Calculated minimum optical phonon frequency and maximum zone-centre phonon frequency without LO shift for crystals that contain sulfur

Here we compare minimum optical phonon frequency and maximum zone-centre phonon frequency without LO shift for 10 crystals that contain sulfur. The values come from calculations with PET-OMAD-S, run in UPET 0.3.1. One column is different. The mean atomic mass comes from the formula, not from the calculations.

<table>
<tr><th>crystal</th><th>mean atomic mass (u)</th><th>min. optical phonon at Γ (cm⁻¹)</th><th>max. phonon at Γ, no LO shift (cm⁻¹)</th></tr>
<tr><td>ScPb2BiS6 (Fm-3m)</td><td>86.07</td><td>-163.6</td><td>388.6</td></tr>
<tr><td>InS (I4/mcm)</td><td>73.44</td><td>-45.4</td><td>330.4</td></tr>
<tr><td>TaVS5 (Pm)</td><td>56.03</td><td>-37.3</td><td>421.1</td></tr>
<tr><td>Zn3Pb2SeS4 (R3m)</td><td>81.78</td><td>-25.8</td><td>321.4</td></tr>
<tr><td>Cd6Te3Se2S (P3m1)</td><td>103.94</td><td>18.6</td><td>265.6</td></tr>
<tr><td>Mg4TeSe2S (P3m1)</td><td>51.85</td><td>26.0</td><td>358.1</td></tr>
<tr><td>K5PS4Cl2 (Amm2)</td><td>35.47</td><td>44.7</td><td>533.9</td></tr>
<tr><td>In2S3 (Cc)</td><td>65.16</td><td>47.1</td><td>334.5</td></tr>
<tr><td>KInS2 (I-42d)</td><td>54.51</td><td>58.1</td><td>336.4</td></tr>
<tr><td>FeS2 (Pa-3)</td><td>39.99</td><td>199.8</td><td>427.7</td></tr>
</table>

In most cases, the maximum zone-centre phonon frequency without LO shift is lower when the mean atomic mass is higher. This is a tendency, not a law. Not every crystal fits. ScPb2BiS6 has a higher mean atomic mass than In2S3 (86.07 u against 65.16 u), but a higher maximum zone-centre phonon frequency without LO shift (388.6 cm⁻¹ against 334.5 cm⁻¹). Of the crystals listed, 3 contain selenium. On average their maximum zone-centre phonon frequency without LO shift is 315.0 cm⁻¹, against 396.1 cm⁻¹ for the rest. The highest maximum zone-centre phonon frequency without LO shift belongs to K5PS4Cl2 (533.9 cm⁻¹). The lowest maximum zone-centre phonon frequency without LO shift belongs to Cd6Te3Se2S (265.6 cm⁻¹).

A minus sign marks an imaginary phonon frequency in this table. Such a mode shows that the structure is not stable in this form.